We calculate the mean nearest-neighbour distance and Poisson's ratio of 13 crystals that contain iron with EAM in LAMMPS 22 Jul 2025, and the following table reports the results. The column of mean atomic masses follows from the formulas and owes nothing to the calculations.

| crystal | mean nearest-neighbour distance (Å) | Poisson's ratio | mean atomic mass (u) |
|---|---|---|---|
| Ta3Fe (Fm-3m) | 2.74 | 0.381 | 149.7 |
| FePd (WC type) | 2.66 | 0.367 | 81.1 |
| FeNi2Pd (I4/mmm) | 2.58 | 0.352 | 69.9 |
| FePd (C2/m) | 2.57 | 0.364 | 81.1 |
| FeNi2Pd (Pmm2) | 2.53 | 0.347 | 69.9 |
| FeCoPt (P3m1) | 2.53 | 0.375 | 103.3 |
| Fe7Co4Ni3 (Pm) | 2.51 | 0.356 | 57.3 |
| Fe2NiCu4Pt (Amm2) | 2.51 | 0.343 | 77.5 |
| FeCoNi (Pmc2_1) | 2.50 | 0.347 | 57.8 |
| Fe2Ni9Pt (P-3m1) | 2.47 | 0.323 | 69.6 |
| Fe7Pt (Cmmm) | 2.46 | 0.309 | 73.2 |
| Fe3Co2Ni (P4/mmm) | 2.46 | 0.341 | 57.3 |
| Fe4Ni3 (C2/m) | 2.43 | 0.322 | 57.1 |

The Poisson's ratio spans a range from 0.309 for Fe7Pt to 0.381 for Ta3Fe. On the whole, the mean nearest-neighbour distance grows with the Poisson's ratio, although the trend admits exceptions. Compare FeCoPt with FeNi2Pd (I4/mmm). The Poisson's ratio of FeCoPt is higher (0.375 against 0.352), while its mean nearest-neighbour distance is smaller (2.53 Å against 2.58 Å).